Lattice parameter c, density, density of states near the Fermi level and volume per atom of crystals of space group P4/mmm that contain nitrogen

Below are 7 crystals of space group P4/mmm that contain nitrogen with their lattice parameter c, density, density of states near the Fermi level and volume per atom, all computed at the optB88-vdW level using SIESTA 5.4.2.

<table>
<tr><th>crystal</th><th>c (Å)</th><th>density (g/cm³)</th><th>DOS within 0.2 eV of the Fermi level (states/eV per atom)</th><th>volume per atom (Å³)</th></tr>
<tr><td>Zr2TeN</td><td>5.4033</td><td>6.8</td><td>0.776</td><td>19.829</td></tr>
<tr><td>Zr2SeN</td><td>5.1284</td><td>6.8</td><td>0.615</td><td>16.886</td></tr>
<tr><td>Zr2SN</td><td>4.9577</td><td>6.2</td><td>0.547</td><td>15.200</td></tr>
<tr><td>ZrTiCN</td><td>4.5332</td><td>6.0</td><td>0.312</td><td>11.394</td></tr>
<tr><td>HfTiCN</td><td>4.5030</td><td>9.4</td><td>0.299</td><td>11.148</td></tr>
<tr><td>ZrTiN2</td><td>4.4439</td><td>6.3</td><td>0.438</td><td>11.071</td></tr>
<tr><td>TiMoCN</td><td>4.3080</td><td>6.9</td><td>0.551</td><td>10.171</td></tr>
</table>

Without exception, the sequence by volume per atom is the sequence by lattice parameter c. In the series Zr2SN 4.9577 Å, Zr2SeN 5.1284 Å, Zr2TeN 5.4033 Å, each step down the group brings a rise in lattice parameter c.